# Young's modulus and lattice parameter a for a set of crystals with the zinc-blende structure that contain nitrogen

Table entries give the Young's modulus and lattice parameter a for 7 crystals with the zinc-blende structure that contain nitrogen. These values come from PET-OMAD-S calculations carried out in UPET.

```
crystal  Young's modulus (GPa)  a (Å)
BN                      773.06   3.60
AlN                     286.70   4.38
GaN                     252.99   4.50
TiN                     192.15   4.55
ScN                     131.97   4.84
HfN                     198.15   4.86
InN                     136.95   4.99
```

The Young's modulus ranges from 131.97 GPa for ScN to 773.06 GPa for BN. Crystals with a larger lattice parameter a tend to have a lower Young's modulus. The tendency does not hold for HfN and TiN: HfN has the larger lattice parameter a, 4.86 Å against 4.55 Å, but a higher Young's modulus, 198.15 GPa against 192.15 GPa. In the sequence BN 773.06 GPa, AlN 286.70 GPa, GaN 252.99 GPa, InN 136.95 GPa, each replacement down the group lowers the Young's modulus.